Fermi velocity and density of states near the Fermi level computed for crystals that contain copper

Listed below are 8 crystals that contain copper with their Fermi velocity and density of states near the Fermi level, as calculated with PBE in CP2K 2026.2. The crystal structures had been relaxed beforehand with LDA. The mean atomic mass listed for each crystal followed from its formula and was not computed.

| crystal | mean Fermi velocity (×10⁵ m/s) | DOS within 0.2 eV of the Fermi level (states/eV per atom) | mean atomic mass (u) |
|---|---|---|---|
| Ni2CuRu (Cmmm) | 2.444 | 1.367 | 70.50 |
| MnNi2Cu (Cmmm) | 2.997 | 0.910 | 58.97 |
| CuO (P4_2/mmc) | 3.020 | 0.547 | 39.77 |
| Fe2CoCu (Pmmm) | 3.160 | 0.819 | 58.54 |
| Hf2Cu (I4/mmm) | 4.263 | 0.478 | 140.18 |
| Cu2SeO (C2) | 4.834 | 0.410 | 55.52 |
| CuPtSn2 (P-3m1) | 9.325 | 0.349 | 124.01 |
| ZnCu3 (R-3m) | 10.421 | 0.276 | 64.00 |

The crystals with the higher density of states near the Fermi level generally had the lower Fermi velocity. Compared with CuO, Fe2CoCu had a higher density of states near the Fermi level, 0.819 states/eV per atom against 0.547 states/eV per atom, but a higher Fermi velocity, 3.160 ×10⁵ m/s against 3.020 ×10⁵ m/s, contrary to the tendency. ZnCu3 showed the highest Fermi velocity in the table (10.421 ×10⁵ m/s), while the lowest Fermi velocity, 2.444 ×10⁵ m/s, was found for Ni2CuRu.